### Table of work function and density of states near the Fermi level for films with (010) faces

Below are 11 films with (010) faces with their work function and density of states near the Fermi level. All values were calculated with PBE using VASP. The structures used here come from an earlier relaxation with PBEsol.

```
crystal	crystal structure	film	work function (eV)	DOS within 0.2 eV of the Fermi level (states/eV per atom)
IrWO4(010)	Cmmm	13.4 Å	4.8	0.35
ZrTiSi2(010)	Pmn2_1	20.1 Å	2.6	0.48
Nb5Mn3Cr2(010)	–	11 Å, Cr at the surface	4.6	1.07
MoSi2C3(010)	Imm2	9.6 Å	5.2	0.35
Si4GeC(010)	Imm2	7.2 Å	4.8	0.23
CoNiPt(010)	Imm2	8.9 Å	4.9	1.27
LaPt2SiGe(010)	–	11 Å, La at the surface	4.0	0.45
Zr3CN2(010)	Immm	4.6 Å	2.4	0.48
TiIrSi2(010)	P2_1/m	8.0 Å	4.8	0.62
ZrTiC2(010)	Pmmn	6.8 Å	4.1	0.19
TiB(010)	Pnma	6.1 Å	3.9	0.67
```

Sorting by work function doesn't bring the density of states near the Fermi level into any clear order here. The 4 crystals that contain carbon have a mean density of states near the Fermi level of 0.31 states/eV per atom, the others one of 0.70 states/eV per atom. At 1.27 states/eV per atom, the density of states near the Fermi level of CoNiPt(010) is the highest density of states near the Fermi level here. The lowest density of states near the Fermi level is that of ZrTiC2(010), at 0.19 states/eV per atom.